# Calculated maximum shift of a host atom and outward shift of the neighbours for nitrogen vacancies in crystals that contain nitrogen

This entry covers 9 nitrogen vacancies in crystals that contain nitrogen. Their maximum shift of a host atom and outward shift of the neighbours come from PBE calculations run in VASP.

| crystal | crystal structure | defect | max. shift of a host atom (Å) | mean outward shift of neighbours (Å) |
|---|---|---|---|---|
| Ta2N | P-31m | N vacancy (site 2 of 2), cell of 26 atoms | 0.03 | 0.001 |
| Ge3N4 | P31c | N vacancy (site 3 of 4), cell of 27 atoms | 0.09 | −0.083 |
| Ta4Nb2CN5 | Pm | N vacancy (site 3 of 5), cell of 23 atoms | 0.09 | −0.002 |
| Hf2TiN3 | P-3m1 | N vacancy (site 1 of 4), cell of 47 atoms | 0.10 | 0.103 |
| GaIn2N3 | P3m1 | N vacancy (site 1 of 6), cell of 35 atoms | 0.13 | −0.071 |
| Si2GeN4 | P2_1/m | N vacancy (site 4 of 4), cell of 27 atoms | 0.13 | −0.051 |
| Si3Ge3N8 | R3 | N vacancy (next to 2 Ge and 1 Si), cell of 27 atoms | 0.28 | −0.092 |
| Ga2AsN | P3m1 | N vacancy (site 2 of 2), cell of 31 atoms | 0.44 | −0.036 |
| Sc2Al3InN6 | Amm2 | N vacancy (site 5 of 6), cell of 23 atoms | 0.67 | 0.003 |

Looking at the maximum shift of a host atom, the N vacancy in Ta2N is at the low end of the table with 0.03 Å and the N vacancy in Sc2Al3InN6 at the high end with 0.67 Å. In this table, the outward shift of the neighbours and the maximum shift of a host atom show no clear relation.